Table of work function, density of states near the Fermi level, mean nearest-neighbour distance and surface energy for films that contain iridium

I ran r2SCAN calculations in the unnamed code for 14 films that contain iridium, and the table collects their work function, density of states near the Fermi level, mean nearest-neighbour distance and surface energy.

| crystal | crystal structure | film | work function (eV) | DOS within 0.2 eV of the Fermi level (states/eV per atom) | mean nearest-neighbour distance (Å) | surface energy (J/m²) |
|---|---|---|---|---|---|---|
| TiIr2WO8(010) | Immm | 9.7 Å | 5.64 | 0.6 | 1.92 | 1.8 |
| IrO2(110) | rutile | 16.0 Å | 6.02 | 0.5 | 1.95 | 1.8 |
| ZnAlIr4B4(110) | C2/m | 11.3 Å | 4.85 | 0.5 | 2.17 | 2.5 |
| Ba2IrO4(001) | I4/mmm | 13.1 Å | 2.05 | 0.5 | 2.22 | 0.5 |
| NiPd2IrGe2(010) | P2_1/m | 5.7 Å | 4.87 | 0.5 | 2.41 | 1.7 |
| Ti2NiIrGe2(100) | Pmn2_1 | 3.9 Å | 4.55 | 0.8 | 2.43 | 1.9 |
| Al2CuIr(110) | Cmme | 6.5 Å | 4.82 | 0.5 | 2.51 | 1.8 |
| LaIrP(110) | I4_1md | 5.8 Å | 3.13 | 0.4 | 2.51 | 1.1 |
| Cu5Ir(100) | C2/m | 18.8 Å | 5.02 | 0.5 | 2.53 | 1.7 |
| ZnGaCuIr(100) | I-4m2 | 9.5 Å | 4.53 | 0.3 | 2.54 | 1.6 |
| LaIrGe3(100) | I4mm | 6.7 Å | 4.08 | 0.3 | 2.58 | 1.1 |
| IrRu(10-10) | P-3m1 | 9.4 Å | 5.16 | 1.3 | 2.61 | 3.0 |
| BaIrGe(100) | P4/nmm | 6.3 Å | 2.38 | 0.4 | 2.67 | 0.8 |
| NiIrSn4(101) | P4/mmm | 14.5 Å | 4.38 | 0.3 | 2.69 | 0.7 |

As a rule, the higher the surface energy, the larger the work function, although the trend is not strict. One exception is Ti2NiIrGe2(100): its surface energy is higher than that of Cu5Ir(100) (1.9 J/m² against 1.7 J/m²), yet its work function is smaller (4.55 eV against 5.02 eV).